The table below lists the surface energy, electron affinity, ionisation energy and band gap of 14 films that contain phosphorus, as they were calculated with r2SCAN in GPAW.

| crystal | crystal structure | film | surface energy (J/m²) | electron affinity (eV) | ionisation energy (eV) | band gap (eV) |
|---|---|---|---|---|---|---|
| In3SbP2(010) | Imm2 | 6.4 Å | 0.72 | 4.41 | 4.7 | 0.32 |
| HgP4(010) | P2_1/c | 7.8 Å | 0.76 | 4.45 | 5.1 | 0.64 |
| Al4AsP3(010) | Cm | 5.9 Å | 1.04 | 5.04 | 5.7 | 0.66 |
| In2AsP(001) | P2_13 | 11.1 Å | 0.52 | 4.36 | 5.2 | 0.80 |
| Al4Sb2AsP(010) | Cm | 10.4 Å | 0.66 | 4.41 | 5.2 | 0.81 |
| CdGeP2(110) | I-42d | 8.1 Å | 0.72 | 4.46 | 5.6 | 1.11 |
| MgGeP2(110) | I-42d | 8.2 Å | 0.82 | 4.33 | 5.6 | 1.25 |
| AlInP2(100) | P-4m2 | 18.0 Å | 0.85 | 4.16 | 5.5 | 1.38 |
| InBP2(11-20) | R3m | 3.6 Å | 0.19 | 4.12 | 5.5 | 1.41 |
| AlInAsP(100) | Pmn2_1 | 10.2 Å | 0.78 | 4.16 | 5.6 | 1.43 |
| Al4As3P(010) | Cm | 6.0 Å | 0.86 | 4.36 | 5.8 | 1.44 |
| B2PN(11-20) | R3m | 5.8 Å | −0.10 | 4.10 | 5.6 | 1.46 |
| Al3As2P(100) | I-4m2 | 4.0 Å | 0.72 | 3.52 | 6.0 | 2.45 |
| BiPO4(001) | Cmcm | 10.8 Å | 0.38 | 3.12 | 7.5 | 4.38 |

As a tendency, the ionisation energy increased along with the band gap across the table. One exception was InBP2(11-20): its band gap was larger than that of Al4AsP3(010) (1.41 eV against 0.66 eV), yet its ionisation energy, 5.5 eV, was lower than the 5.7 eV of Al4AsP3(010).